Table of density, elastic constant C11 and elastic constant C12 for crystals that contain gold

Here we collect 14 crystals that contain gold and list their density, elastic constant C11 and elastic constant C12. All values were calculated with PET-MAD-S 1.6, using UPET 0.3.1.

| crystal | density (g/cm³) | C11 (GPa) | C12 (GPa) |
|---|---|---|---|
| LuAuPF (R3m) | 10.704 | 269 | 178.89 |
| BeAu (P2_13) | 13.176 | 215 | 115.17 |
| V4Au5 (I4/mmm) | 13.900 | 156 | 153.75 |
| AlCu2Au (F-43m) | 10.645 | 134 | 135.25 |
| YAu (CsCl type) | 10.184 | 121 | 57.43 |
| Li7Au2N3 (R-3m) | 5.808 | 120 | 34.23 |
| InAuPd2Sn2 (P-3m1) | 10.540 | 120 | 78.34 |
| Au2Pb (cubic Laves) | 15.239 | 99 | 82.28 |
| Zn2Au (antifluorite) | 9.817 | 83 | 81.75 |
| CdAuSn2 (P-3m1) | 9.037 | 82 | 47.68 |
| In6Au2Sn (P-3m1) | 8.626 | 67 | 44.46 |
| In2AuSb3 (P-3m1) | 8.193 | 61 | 46.44 |
| Na2AuSn (F-43m) | 7.116 | 60 | 36.67 |
| LiAu (CsCl type) | 11.289 | 54 | 60.29 |

On the whole, elastic constant C12 and density move in the same direction here. Crystals with a higher elastic constant C12 mostly show a higher density. The tendency does not hold everywhere. Take LuAuPF and Au2Pb: LuAuPF has the higher elastic constant C12, 178.89 GPa against 82.28 GPa, but its density of 10.704 g/cm³ is lower than the 15.239 g/cm³ of Au2Pb. The highest density in the table belongs to Au2Pb, at 15.239 g/cm³, and the lowest to Li7Au2N3, at 5.808 g/cm³. With 82.28 GPa and 81.75 GPa, Au2Pb and Zn2Au are almost equal in elastic constant C12, yet the density is 15.239 g/cm³ for Au2Pb and 9.817 g/cm³ for Zn2Au.